# Calculated maximum zone-centre phonon frequency without LO shift and density of states near the Fermi level of crystals that contain palladium

Listed here are maximum zone-centre phonon frequency without LO shift and density of states near the Fermi level for 15 crystals that contain palladium. They were obtained from calculations with CP2K at the PBE level.

\begin{tabular}{lrrr}
\hline
crystal & structure & max. phonon at Γ, no LO shift (cm⁻¹) & DOS within 0.2 eV of the Fermi level (states/eV per atom) \\
\hline
Li2AlPd & F-43m & 432.5 & 0.374 \\
ZnAl6Pd & Pmmm & 324.3 & 0.343 \\
PdSb & NiAs type & 183.0 & 0.485 \\
PdPtSi & I-4m2 & 318.3 & 0.453 \\
LaPdBiSb & P4/nmm & 160.7 & 0.621 \\
AuPd2 & Immm & 168.8 & 1.378 \\
LaPd2Ge2 & I4/mmm & 209.1 & 0.541 \\
PdSi & P4/nmm & 345.3 & 0.253 \\
Al2CuPd & P-3m1 & 263.4 & 0.463 \\
HfPd2 & I4/mmm & 187.1 & 0.615 \\
PdPtSi & P-62m & 375.1 & 0.190 \\
PdWGe & P-62m & 290.2 & 0.708 \\
PdIrGe & P4/nmm & 268.9 & 0.704 \\
Pd8PI & P-4 & 316.3 & 0.486 \\
Y2InPdSi4 & P4/mmm & 290.1 & 0.463 \\
\hline
\end{tabular}

The density of states near the Fermi level and the maximum zone-centre phonon frequency without LO shift broadly move in opposite directions: a higher density of states near the Fermi level usually comes with a lower maximum zone-centre phonon frequency without LO shift. The tendency does not hold for PdWGe compared with PdSb. With a higher density of states near the Fermi level (0.708 states/eV per atom, against 0.485 states/eV per atom for PdSb), PdWGe has a higher maximum zone-centre phonon frequency without LO shift, 290.2 cm⁻¹ against 183.0 cm⁻¹.

At the upper end of the maximum zone-centre phonon frequency without LO shift range is Li2AlPd with 432.5 cm⁻¹. At the lower end is LaPdBiSb with 160.7 cm⁻¹. The density of states near the Fermi level of PdSb (0.485 states/eV per atom) is close to that of Pd8PI (0.486 states/eV per atom), while their maximum zone-centre phonon frequencies without LO shift differ markedly: 183.0 cm⁻¹ against 316.3 cm⁻¹.